**Band gap, mean nearest-neighbour distance and density of crystals that contain tellurium**

The following table brings together 9 crystals that contain tellurium, with band gap, mean nearest-neighbour distance and density for each, as calculated with PBE+D4 in the program CP2K.

| crystal | band gap (eV) | mean nearest-neighbour distance (Å) | density (g/cm³) |
|---|---|---|---|
| Na4SrTe2F2 (P4/mmm) | 0.6 | 2.6338 | 2.802 |
| MgTe (zinc blende) | 2.2 | 2.8028 | 3.720 |
| AlGaTeSe (P3m1) | 0.5 | 2.5281 | 4.613 |
| MgTe (NiAs type) | 0.8 | 2.9723 | 4.803 |
| Ga2TeSe (P-3m1) | 0.3 | 2.5158 | 5.303 |
| As2Te2O (R3m) | 0.0 | 2.6146 | 6.574 |
| InCdTeSe (P4/mmm) | 0.0 | 2.9496 | 6.859 |
| HgTe (zinc blende) | 0.0 | 2.8508 | 7.639 |
| Bi8Te9 (R-3m) | 0.0 | 3.1174 | 8.066 |

Broadly speaking, a higher density goes hand in hand with a smaller band gap in this table. The comparison between MgTe (zinc blende) and Na4SrTe2F2 breaks the pattern. The density is 3.720 g/cm³ for MgTe (zinc blende) and 2.802 g/cm³ for Na4SrTe2F2, but the band gap of MgTe (zinc blende), 2.2 eV, is larger than the 0.6 eV found for Na4SrTe2F2. The density spans a range from 2.802 g/cm³ for Na4SrTe2F2 up to 8.066 g/cm³ for Bi8Te9.

As a rule, PBE+D4 yields band gaps somewhat smaller than those obtained by measurement.